Volume per atom and formation energy of crystals of space group R3m

Calculations with PBEsol, run in GPAW 26.7.0, supply the volume per atom and formation energy of the 14 crystals of space group R3m in the table. Unlike the other columns, the mean atomic mass needs no calculation, since the formula fixes it.

```
crystal     volume per atom (Å³)  formation energy (eV/atom)  mean atomic mass (u)
In4SiPb                    26.32                        0.17                 115.8
NbVSiC                     12.66                       −0.47                  46.0
LiBiTe2                    36.27                       −0.32                 117.8
TiTaC                      13.27                       −0.62                  80.3
TiSn3Te4S4                 27.21                       −0.43                  86.9
AlCuNCl                    15.59                       −0.05                  35.0
GaAlAs2                    23.00                       −0.37                  61.6
CdHgSeS                    26.78                       −0.40                 106.0
CrCdSe2                    25.46                       −0.26                  80.6
GePbAs2                    27.53                        0.19                 107.4
AlCu5AgSn                  13.90                       −0.02                  71.4
V6BiSb3                    17.52                       −0.11                  88.0
Si3Ge5Sn2                  24.13                        0.08                  68.5
MgRuP2                     20.22                       −0.06                  46.8
```

LiBiTe2 has the largest volume per atom in the table, 36.27 Å³, and NbVSiC the smallest, 12.66 Å³. The table shows a tendency for the volume per atom to increase along with the mean atomic mass. Compare TiTaC with MgRuP2: the mean atomic mass of TiTaC, 80.3 u, exceeds that of MgRuP2, 46.8 u, yet the volume per atom of TiTaC, 13.27 Å³, is smaller than the 20.22 Å³ of MgRuP2.